**Computed mean nearest-neighbour distance and formation energy across crystals that contain tin**

The table below lists the mean nearest-neighbour distance and formation energy of 16 crystals that contain tin, calculated with PBE+D3(BJ) in the unnamed plane-wave code. Unlike the other columns, the mean atomic mass is taken from the formula rather than calculated.

```
crystal,mean nearest-neighbour distance (Å),mean atomic mass (u),formation energy (eV/atom)
SnTe5 (Cmcm),3.05,126.1,0.0516
WSnTe2S2 (Cm),2.61,103.6,-0.2403
ZrHfSnSe6 (P312),2.69,95.8,-0.9528
SnPbO2 (I-4m2),2.24,89.5,-1.2456
Sn3Se5S (Cm),2.68,87.0,-0.3954
TaSnSeS3 (P3m1),2.56,79.1,-0.6202
SnSeS (P2/m),2.64,76.6,-0.4520
HfSnS4 (P2/m),2.55,70.9,-1.0576
CdSn3O4 (Pmm2),2.20,66.6,-1.1897
CdSnO2 (P4/nmm),2.23,65.8,-1.0405
TiSn2Se2S4 (P3m1),2.56,63.5,-0.7276
CuSn3O4 (Pmm2),2.07,60.5,-1.0651
CdSnO3 (R-3),2.10,55.8,-1.4900
Nb3SnS8 (Imm2),2.48,54.5,-0.8755
Zr3SnS8 (Imm2),2.55,54.1,-1.1655
MgSnO3 (P4mm),2.01,38.2,-1.7840
```

Crystals with a higher formation energy mostly have a larger mean nearest-neighbour distance as well, though not in every case. Compare WSnTe2S2 with ZrHfSnSe6. The formation energy of WSnTe2S2 is higher (-0.2403 eV/atom against -0.9528 eV/atom), yet its mean nearest-neighbour distance (2.61 Å) is smaller than that of ZrHfSnSe6 (2.69 Å). The same break in the pattern appears for CdSnO2 and Zr3SnS8. CdSnO2's formation energy is higher, at -1.0405 eV/atom against -1.1655 eV/atom, whereas CdSnO2's mean nearest-neighbour distance is smaller, at 2.23 Å against 2.55 Å. Splitting the table, the 6 crystals that contain oxygen average -1.3025 eV/atom in formation energy, while the remaining ones average -0.6435 eV/atom. At the top of the formation energy range sits SnTe5 with 0.0516 eV/atom. At the bottom is MgSnO3 with -1.7840 eV/atom.